Listed below are density, bulk modulus and shear modulus for 12 crystals that contain gallium. None of the values is measured, since all come from PET-OMat-S+D3(BJ) calculations in UPET 0.3.1.

```
crystal        structure  density (g/cm³)  bulk modulus (GPa)  shear modulus (GPa)
AlGaSbP             Pmm2             4.26                64.7                 36.2
Al3Ga3Sb3As2P       P31c             4.59                61.0                 31.9
AlGaInSb3             Pm             5.17                47.6                 23.9
Al3GaCd2Se8           C2             4.71                38.4                 20.7
Ga4SeS3            P-3m1             4.24                34.9                 23.2
Ga2TeSe2              P1             5.29                32.3                 21.3
Ga5InSe6              Cm             5.13                30.4                 17.8
GaIn3SeS3             Pm             4.75                29.9                 16.4
AlGaTeSe            P3m1             4.62                27.6                 16.8
GaInSe2             C2/m             5.65                25.3                 15.4
Ga2Te5              I4/m             6.09                24.3                 19.7
Ga4Te3Se            P3m1             5.38                23.9                 15.2
```

At 64.7 GPa, the bulk modulus of AlGaSbP is the highest in the set. At 23.9 GPa, that of Ga4Te3Se is the lowest. Crystals with a higher bulk modulus tend to have a higher shear modulus. A counterexample is found in GaIn3SeS3 and Ga2Te5. With 29.9 GPa against 24.3 GPa, GaIn3SeS3 has the higher bulk modulus. With 16.4 GPa against 19.7 GPa, its shear modulus is still lower than that of Ga2Te5. The 3 crystals that contain antimony have a mean bulk modulus of 57.8 GPa. The remaining crystals average 29.7 GPa.